Here are 20 crystals of three elements. The columns show density, elastic constant C12, elastic constant C13 and maximum zone-centre phonon frequency without LO shift. These are calculated values. The method is r2SCAN, and the program is the unnamed code.

```
crystal   structure  density (g/cm³)  C12 (GPa)  C13 (GPa)  max. phonon at Γ, no LO shift (cm⁻¹)
Ge2SeS       P4/mmm            5.071         57       7.90                                 131.5
InRuSn4      I4/mcm            8.228         41      52.53                                 163.3
AgIr2W       P4/mmm           18.239        124     168.67                                 188.7
GaAgSe2       I-42d            5.600         50      50.01                                 240.0
Cu2PtRh        P4mm           13.508        141     184.58                                 244.4
Hg5Se2S3      I-4m2            7.617         36      49.96                                 256.9
GaAlSb2        P3m1            4.846         35      23.25                                 319.8
In5AsP4         I-4            4.884         44      51.72                                 337.5
TiAl2Pt        P3m1            7.874        103      86.85                                 348.6
TiMoGe2        P4mm            7.736         98     101.09                                 351.3
Al2CuRh      P4/mmm            6.990        132     142.74                                 375.6
Si2Ge3Sn      I-4m2            4.611         21      46.61                                 391.4
V2AlFe3      P4/mmm            7.052        106     128.77                                 400.2
WSiGe        P4/nmm           11.061        116      93.32                                 412.9
Zr2RuB     P6_3/mmc            7.423        125     136.12                                 524.6
YSc2N3       I4/mmm            4.859         81      97.84                                 604.2
Nb3MoN4       P-6m2            8.515        222     180.39                                 662.6
W2SiB         P-6m2           12.991        258     198.74                                 688.8
SrTiO3       I4/mcm            5.114         91     121.59                                 835.0
Rb3As5O9       P31m            3.634         12       7.90                                 853.1
```

Compare the elastic constant C12 with the elastic constant C13. Crystals with a higher elastic constant C12 mostly have a higher elastic constant C13 too. This is a tendency, not a rule. An exception is Ge2SeS compared with Hg5Se2S3. Its elastic constant C12 is higher: 57 GPa versus 36 GPa. Its elastic constant C13 is lower: 7.90 GPa versus 49.96 GPa. The top value of the elastic constant C12 belongs to W2SiB: 258 GPa. The bottom value belongs to Rb3As5O9: 12 GPa. The mean elastic constant C12 is 166 GPa for the 3 crystals that contain tungsten. It is 82 GPa for the remaining ones.